On the mean nearest-neighbour distance and surface energy of films that contain silicon

In the table that follows, 13 films that contain silicon are listed together with their mean nearest-neighbour distance and surface energy, as calculated with SevenNet-0 in SevenNet.

| crystal | crystal structure | film | mean nearest-neighbour distance (Å) | surface energy (J/m²) |
|---|---|---|---|---|
| Ba6SiGeI4(010) | Fdd2 | 3.6 Å | 3.40 | 0.213 |
| Ta2NbSi6(001) | C222 | 13.1 Å | 2.56 | 1.558 |
| MoSi(001) | P2_13 | 9.8 Å | 2.55 | 1.683 |
| TiMoSi2(010) | P2_1/m | 4.0 Å | 2.52 | 1.558 |
| PdSi(001) | Pnma | 12.2 Å | 2.47 | 1.132 |
| PdIrSi2(100) | Pmn2_1 | 3.5 Å | 2.39 | 1.164 |
| HfNi2Si2(100) | I4/mmm | 7.5 Å | 2.37 | 1.714 |
| Ti2CoNi2Si4(11-20) | P3m1 | 5.8 Å | 2.32 | 1.472 |
| NiSi(100) | Pnma | 7.6 Å | 2.31 | 1.705 |
| Co2SiGe(001) | P2_1 | 9.0 Å | 2.31 | 1.397 |
| CoNiSi4(101) | P4/mmm | 9.2 Å | 2.29 | 0.887 |
| CoNi2Si6(100) | Immm | 5.7 Å | 2.29 | 0.962 |
| Zr2SiSnO8(100) | I-4m2 | 6.8 Å | 1.86 | 0.506 |

Among the crystals listed, HfNi2Si2(100) has the highest surface energy, at 1.714 J/m², whereas the lowest surface energy, 0.213 J/m², belongs to Ba6SiGeI4(010). When the entries are compared, no systematic connection is found between the mean nearest-neighbour distance and the surface energy. A nearly equal mean nearest-neighbour distance is found for NiSi(100) (2.31 Å) and CoNiSi4(101) (2.29 Å), whereas the surface energy is 1.705 J/m² for the former and 0.887 J/m² for the latter.